Calculated density and volume per atom of crystals that contain nickel

We calculated the density and volume per atom of 14 crystals that contain nickel with PBEsol in the unnamed plane-wave code. The table collects the results. Mean atomic masses are obtained from the formulas alone and are not results of the calculations.

| crystal | structure | density (g/cm³) | mean atomic mass (u) | volume per atom (Å³) |
|---|---|---|---|---|
| NiGe | Pnma | 8.321 | 65.7 | 13.1 |
| NiPd5Sn8 | P1 | 9.251 | 110.0 | 19.8 |
| Al5Co2NiIr2 | P2/m | 9.422 | 69.6 | 12.3 |
| NiSn | NiAs type | 8.789 | 88.7 | 16.8 |
| NiPd3Ge4 | Cc | 9.131 | 83.6 | 15.2 |
| Al6NiCuPt2 | P3m1 | 7.454 | 67.4 | 15.0 |
| FeNi3 | Cu3Au type | 9.076 | 58.0 | 10.6 |
| Ni2PdSn4 | P1 | 9.000 | 99.8 | 18.4 |
| Ni2PtRu3 | Pmma | 13.381 | 102.6 | 12.7 |
| Co2Ni2RuSi10 | R3m | 5.219 | 41.1 | 13.1 |
| NiPdGe2 | Pmn2_1 | 8.859 | 77.6 | 14.5 |
| NiSi | Pnma | 6.106 | 43.4 | 11.8 |
| NiCu9Pt2 | Cmmm | 11.848 | 85.1 | 11.9 |
| CoNi2RuSi8 | R-3m | 5.243 | 41.8 | 13.3 |

The density is highest for Ni2PtRu3 (13.381 g/cm³) and lowest for Co2Ni2RuSi10 (5.219 g/cm³). As a tendency, a higher mean atomic mass is found together with a higher density. Compared with NiSn, Al5Co2NiIr2 has the higher density (9.422 g/cm³ against 8.789 g/cm³), yet its mean atomic mass is lower, at 69.6 u against 88.7 u. Since density is mean atomic mass over volume per atom, the larger volume per atom of NiSn (16.8 Å³, compared with 12.3 Å³ for Al5Co2NiIr2) outweighs its heavier atoms and makes it less dense. Crystals that contain silicon (3 in the table) average 5.523 g/cm³ in density, the others 9.503 g/cm³.